**Electron affinity, minimum direct gap and ionisation energy of films that contain rubidium**

Here we compare 11 films that contain rubidium by their electron affinity, minimum direct gap and ionisation energy. All values come from calculations with PBE0@PBE in GPAW 26.7.0. Before these calculations, the crystal structures were relaxed with PBEsol.

| crystal | crystal structure | film | electron affinity (eV) | minimum direct gap (eV) | ionisation energy (eV) |
|---|---|---|---|---|---|
| RbYCdAs2(010) | Cmc2_1 | 15.0 Å | 2.54 | 1.617 | 4.159 |
| RbBr(110) | CsCl type | 11.5 Å | 0.92 | 5.592 | 6.513 |
| RbCl(001) | rock salt | 9.8 Å | 0.68 | 6.780 | 7.459 |
| CsRb2K3Br6(11-20) | – | 7 Å, Rb at the surface | 1.18 | 5.758 | 6.917 |
| RbKCl2(11-20) | R-3m | 11.3 Å | 0.83 | 6.316 | 7.143 |
| Rb2LiRhCl6(10-10) | P-3m1 | 11.9 Å | 2.62 | 4.178 | 6.797 |
| RbBa2PCl2(11-20) | P-6m2 | 8.9 Å | 1.30 | 2.205 | 3.501 |
| Rb4HCl3(110) | P4/mmm | 16.2 Å | 0.51 | 4.710 | 5.018 |
| RbC2N3(100) | – | 9 Å, N at the surface | 1.00 | 6.399 | 7.398 |
| Rb2S(010) | Pnma | 10.1 Å | 0.85 | 3.137 | 3.985 |
| Rb4PdPtC4(11-20) | P-3m1 | 5.3 Å | 0.43 | 2.118 | 2.548 |

Of all entries, RbCl(001) has the largest minimum direct gap, at 6.780 eV, and RbYCdAs2(010) the smallest minimum direct gap, at 1.617 eV. In most cases, a crystal with a higher ionisation energy also shows a larger minimum direct gap. The tendency does not hold for RbYCdAs2(010) and RbBa2PCl2(11-20). Although RbYCdAs2(010) has a higher ionisation energy (4.159 eV against 3.501 eV), its minimum direct gap is smaller than that of RbBa2PCl2(11-20) (1.617 eV against 2.205 eV).